This page collects calculated formation energy, lattice parameter a and lattice parameter b for 10 crystals of space group P1 that contain selenium. The calculations used SevenNet-l3i5 in SevenNet.

```
crystal	formation energy (eV/atom)	a (Å)	b (Å)
CsRbLu2Se4	-1.706	8.37	8.52
Na4Mg2SeS3	-1.123	7.91	7.91
Al3Ga5Te2Se2S4	-0.550	7.17	7.17
AlGa3TeSeS2	-0.519	7.15	7.15
Al3GaTeSeS2	-0.590	7.11	7.11
Zr3HfSe8	-1.222	6.42	6.51
Ga2CuAgTe2SeS	-0.368	5.91	6.00
ZnCu2GeTe3Se	-0.237	5.97	5.98
ZnCu2GeTe2Se2	-0.278	5.88	5.87
ZnCu2GeTeSe3	-0.320	5.77	5.77
```

The largest lattice parameter a in the table belongs to CsRbLu2Se4, at 8.37 Å. The smallest belongs to ZnCu2GeTeSe3, at 5.77 Å. In this table, lattice parameter b and lattice parameter a tend to rise together. Compare Ga2CuAgTe2SeS (lattice parameter b 6.00 Å, lattice parameter a 5.91 Å) with ZnCu2GeTe3Se (lattice parameter b 5.98 Å, lattice parameter a 5.97 Å). Here the crystal with the larger lattice parameter b has the smaller lattice parameter a. Among the entries, 4 contain copper. Their lattice parameter a averages 5.88 Å, while the other crystals average 7.36 Å.